With G0W0@PBE in VASP, the minimum direct gaps were calculated for 16 crystals that contain germanium, and the table collects the results. Structural relaxation had been carried out separately, with LDA. The mean atomic mass is not a result of the calculations but follows from the formula.

| crystal | structure | minimum direct gap (eV) | mean atomic mass (u) |
|---|---|---|---|
| ZrPtGe | half-Heusler | 2.5 | 120 |
| SiGeSn2O8 | C2/m | 3.6 | 39 |
| SiGe | P3m1 | 1.4 | 50 |
| GeO2 | P3_221 | 5.9 | 35 |
| TiPtGe | half-Heusler | 2.3 | 105 |
| Ge3SnO8 | C2/m | 3.5 | 39 |
| Si3Ge | P-4m2 | 1.1 | 39 |
| SiGeO4 | I4_1md | 5.9 | 27 |
| GeTe | R3m | 0.5 | 100 |
| GeO2 | I4_1/amd | 5.6 | 35 |
| Ge2TeS | Cm | 0.5 | 76 |
| TiGeC2 | P6_3mc | 1.7 | 36 |
| Si3Ge4Sn | P-43m | 0.7 | 62 |
| HfPtGe | half-Heusler | 1.9 | 149 |
| SiGeO4 | Pmn2_1 | 5.8 | 27 |
| MgZnGe2O6 | R3 | 5.5 | 33 |

A higher mean atomic mass mostly goes with a smaller minimum direct gap. A counterexample is ZrPtGe, whose mean atomic mass of 120 u is higher than the 39 u of Si3Ge, while its minimum direct gap, 2.5 eV, is larger than the 1.1 eV found for Si3Ge. A further exception is HfPtGe. Its mean atomic mass of 149 u is higher than that of Ge2TeS (76 u), yet its minimum direct gap of 1.9 eV is larger than the 0.5 eV of Ge2TeS.